I calculated the density and lattice parameter a of 13 crystals of space group P2_13 with LAK, using VASP, and collected the results in the table below. The column with the mean atomic mass comes from the formulas, not from the calculations.

| crystal | density (g/cm³) | mean atomic mass (u) | a (Å) |
|---|---|---|---|
| IrSbTe | 10.511 | 147.2 | 6.535 |
| IrSbSe | 10.342 | 131.0 | 6.319 |
| IrSbS | 9.799 | 115.3 | 6.167 |
| NbGe | 7.870 | 82.8 | 5.189 |
| MoGe | 8.836 | 84.3 | 5.023 |
| GaPt | 14.280 | 132.4 | 4.976 |
| RuGe | 9.693 | 86.8 | 4.919 |
| AlPt | 12.507 | 111.0 | 4.904 |
| VGe | 7.037 | 61.8 | 4.886 |
| OsSi | 13.249 | 109.2 | 4.783 |
| RuSi | 8.025 | 64.6 | 4.746 |
| CoGe | 8.773 | 65.8 | 4.636 |
| CoSi | 6.726 | 43.5 | 4.413 |

As a rule, the density is higher where the mean atomic mass is higher, though not in every case. Compare IrSbSe with OsSi. With 131.0 u against 109.2 u, IrSbSe has a higher mean atomic mass, yet its density of 10.342 g/cm³ is lower than the 13.249 g/cm³ of OsSi. The larger volume per atom of IrSbSe explains why it is less dense than OsSi despite its heavier atoms. It is 21.03 Å³, while that of OsSi is 13.68 Å³. Because density is mean atomic mass divided by volume per atom, this is the whole reason. In this table GaPt reaches the highest density, 14.280 g/cm³, while CoSi has the lowest density, 6.726 g/cm³. For IrSbSe I get a mean atomic mass of 131.0 u and for GaPt one of 132.4 u, nearly the same. The density, however, is 10.342 g/cm³ for IrSbSe and 14.280 g/cm³ for GaPt.